For this entry we calculated the effective electron mass and band gap of 6 crystals of space group C2, using HSE06 as implemented in the unnamed plane-wave code. Keep in mind that the geometries were taken from an r2SCAN relaxation done beforehand. Unlike the other columns, the mean atomic mass is simply worked out from the formula.

| crystal | electron mass (mₑ) | mean atomic mass (u) | band gap (eV) |
|---|---|---|---|
| ScPSe2S2 | 0.94 | 49.7 | 1.910 |
| GaPSe2S2 | 0.76 | 53.8 | 2.809 |
| AlPSe2S2 | 0.70 | 46.7 | 2.736 |
| Mg3Si2GeP6 | 0.23 | 32.3 | 1.313 |
| Zn3Si2GeP6 | 0.21 | 42.6 | 1.360 |
| Cd2Ge2Sb3P | 0.03 | 95.8 | 0.355 |

On the whole, the effective electron mass goes up as the band gap goes up. Expect some exceptions. For GaPSe2S2 and ScPSe2S2 the rule breaks down. The band gap is 2.809 eV for GaPSe2S2 and 1.910 eV for ScPSe2S2, while the effective electron mass is 0.76 mₑ for GaPSe2S2 and 0.94 mₑ for ScPSe2S2, so the effective electron mass of GaPSe2S2 is smaller.

The effective electron mass ranges from 0.03 mₑ for Cd2Ge2Sb3P up to 0.94 mₑ for ScPSe2S2. The 3 crystals that contain sulfur have a mean effective electron mass of 0.80 mₑ. The others average 0.16 mₑ.